Below are the shear modulus, elastic constant C13 and elastic constant C33 for 12 crystals of three elements. All values are my own calculations, done with MACE-MPA-0 in MACE.

```
crystal,structure,shear modulus (GPa),C13 (GPa),C33 (GPa)
MnNi9Pt2,P4/mmm,93,161.97,274.3
Sc2CuO4,I4/mmm,42,24.76,238.2
MgZnSe2,R3m,21,30.26,92.2
CdPb3Te4,R-3m,15,30.24,60.1
TiNbN2,P321,107,168.33,525.4
Ni3Ag3Sn2,P-6m2,31,80.58,162.7
HfCo2Cu,P3m1,23,84.55,206.8
In2SbP,R-3m,22,42.72,69.8
CaZrP2,R-3m,55,45.87,132.6
In3Sb2P,I-4m2,19,39.08,60.3
Al2CoPt3,P4mm,50,153.72,198.9
TiTaC2,P4/mmm,225,138.79,693.2
```

TiTaC2 has the highest shear modulus in the table, 225 GPa, and CdPb3Te4 has the lowest shear modulus, 15 GPa. Sorting by elastic constant C33 roughly sorts by shear modulus too, since higher elastic constants C33 tend to come with higher shear moduli. An exception is HfCo2Cu: its elastic constant C33 is higher than that of CaZrP2 (206.8 GPa against 132.6 GPa), yet its shear modulus is lower (23 GPa against 55 GPa).